Calculated values (r2SCAN, the unnamed code) of the band gap and surface energy are listed for 15 films that contain oxygen.

```json
[
  {"crystal": "TeO2(100)", "crystal structure": "P4_12_12", "film": "12.1 Å", "band gap (eV)": 3.4, "surface energy (J/m²)": 0.465},
  {"crystal": "ScTaO4(010)", "crystal structure": "P2/c", "film": "17.0 Å", "band gap (eV)": 4.5, "surface energy (J/m²)": 1.046},
  {"crystal": "Zr3O2(10-11)", "crystal structure": "R-3c", "film": "13.8 Å", "band gap (eV)": 0.0, "surface energy (J/m²)": 1.776},
  {"crystal": "LaNbO4(110)", "crystal structure": "C2/c", "film": "14.6 Å", "band gap (eV)": 4.3, "surface energy (J/m²)": 1.063},
  {"crystal": "Cu2O(111)", "crystal structure": "Pn-3m", "film": "9.8 Å", "band gap (eV)": 0.7, "surface energy (J/m²)": 0.976},
  {"crystal": "MgVO3(110)", "crystal structure": "Cmcm", "film": "14.0 Å", "band gap (eV)": 1.4, "surface energy (J/m²)": 1.292},
  {"crystal": "CrAg2O2(10-10)", "crystal structure": "P-3m1", "film": "7.6 Å", "band gap (eV)": 0.0, "surface energy (J/m²)": 1.208},
  {"crystal": "MgSiO3(110)", "crystal structure": "Cmcm", "film": "10.3 Å", "band gap (eV)": 4.1, "surface energy (J/m²)": 1.606},
  {"crystal": "Zr3HfO8(010)", "crystal structure": "Immm", "film": "3.5 Å", "band gap (eV)": 0.0, "surface energy (J/m²)": 2.156},
  {"crystal": "La2CoCuO6(11-20)", "crystal structure": "R-3", "film": "5.5 Å", "band gap (eV)": 0.0, "surface energy (J/m²)": 0.890},
  {"crystal": "HfO2(001)", "crystal structure": "rutile", "film": "19.4 Å", "band gap (eV)": 4.3, "surface energy (J/m²)": 2.057},
  {"crystal": "Cs2O(11-20)", "crystal structure": "R-3m", "film": "6.2 Å", "band gap (eV)": 1.1, "surface energy (J/m²)": 0.242},
  {"crystal": "VO2(101)", "crystal structure": "P4_2/mnm", "film": "11.9 Å", "band gap (eV)": 0.0, "surface energy (J/m²)": 0.964},
  {"crystal": "CuBiTeO(100)", "crystal structure": "P4/nmm", "film": "6.0 Å", "band gap (eV)": 0.0, "surface energy (J/m²)": 0.437},
  {"crystal": "TiNbO4(100)", "crystal structure": "I-4m2", "film": "7.8 Å", "band gap (eV)": 0.0, "surface energy (J/m²)": 0.801}
]
```

The surface energy is highest for Zr3HfO8(010) (2.156 J/m²) and lowest for Cs2O(11-20) (0.242 J/m²). Sorting by surface energy gives no clear order in the band gap.